For 15 crystals of space group Pna2_1 we computed the density, volume per atom and formation energy at the PBE level in VASP. The results are given in the following table. The mean atomic mass is not a calculated result. It follows directly from the formula.

| crystal | density (g/cm³) | mean atomic mass (u) | volume per atom (Å³) | formation energy (eV/atom) |
|---|---|---|---|---|
| ZnSnN2 | 6.317 | 53.0 | 13.9 | 0.04 |
| CdSb2 | 5.303 | 118.6 | 37.2 | −0.02 |
| MgSiSb2 | 3.953 | 74.0 | 31.1 | −0.04 |
| CdAs2 | 5.085 | 87.4 | 28.5 | −0.09 |
| CdP2 | 4.032 | 58.1 | 23.9 | −0.15 |
| GaInN2 | 6.416 | 53.1 | 13.8 | −0.17 |
| MgSiAs2 | 3.472 | 50.6 | 24.2 | −0.31 |
| MgSiP2 | 2.232 | 28.6 | 21.3 | −0.44 |
| ZnSiN2 | 4.772 | 30.4 | 10.6 | −0.78 |
| MgSiN2 | 3.081 | 20.1 | 10.8 | −1.19 |
| BeSiN2 | 3.186 | 16.3 | 8.5 | −1.23 |
| GaInO3 | 6.955 | 46.5 | 11.1 | −1.64 |
| CrInO3 | 6.541 | 43.0 | 10.9 | −1.72 |
| LiGaO2 | 4.036 | 27.2 | 11.2 | −2.04 |
| RbAlO2 | 3.716 | 36.1 | 16.1 | −2.54 |

The largest volume per atom in the table belongs to CdSb2 (37.2 Å³), and the smallest to BeSiN2 (8.5 Å³). There is a tendency for a larger volume per atom to come with a higher mean atomic mass, with some exceptions. One exception is MgSiP2 compared with GaInO3: MgSiP2 has the larger volume per atom of the two (21.3 Å³ against 11.1 Å³), yet its mean atomic mass is lower (28.6 u against 46.5 u). For the series CdP2 23.9 Å³, CdAs2 28.5 Å³, CdSb2 37.2 Å³, replacing the element with the next one down the group raises the volume per atom every time.